## Computed density, effective hole mass and minimum direct gap for crystals of four elements

Here are the density, effective hole mass and minimum direct gap of 11 crystals of four elements. None of these values is taken from experiment: each comes from my own AM05 calculation in SIESTA.

```
crystal     structure  density (g/cm³)  hole mass (mₑ)  minimum direct gap (eV)
Al2In3BP6          Cm            3.848             0.3                    0.578
SrScCuS3         Cmcm            4.135             0.5                    1.096
Mg4ZnSnO6       P-3m1            4.940             1.6                    1.185
GaBSbP           P3m1            5.010             0.2                    0.953
MgCd2HgSe4         Cm            5.517             0.2                    0.697
AlGa3In4N8         Pm            6.219             0.2                    0.517
In2CdSiO6         R-3            6.721             1.7                    1.285
YScTa2O8           P2            7.181             2.4                    4.183
CdPbSeS           R3m            7.351             0.5                    0.929
NaLiLu2O4       I-4m2            7.495             0.9                    3.988
Lu2CdSiO6         R-3            8.406             2.0                    3.590
```

The minimum direct gap is largest for YScTa2O8, with 4.183 eV, and smallest for AlGa3In4N8, with 0.517 eV. Crystals with a larger minimum direct gap mostly have a larger effective hole mass as well.

The tendency does not hold for GaBSbP and Al2In3BP6: although the minimum direct gap of GaBSbP (0.953 eV) is larger than that of Al2In3BP6 (0.578 eV), the effective hole mass of GaBSbP (0.2 mₑ) is smaller than that of Al2In3BP6 (0.3 mₑ). A further exception is NaLiLu2O4 against In2CdSiO6: NaLiLu2O4 has the larger minimum direct gap (3.988 eV versus 1.285 eV), but its effective hole mass is smaller, at 0.9 mₑ compared with 1.7 mₑ. Averaged over the 5 crystals that contain oxygen, the minimum direct gap is 2.846 eV. The remaining crystals average 0.795 eV.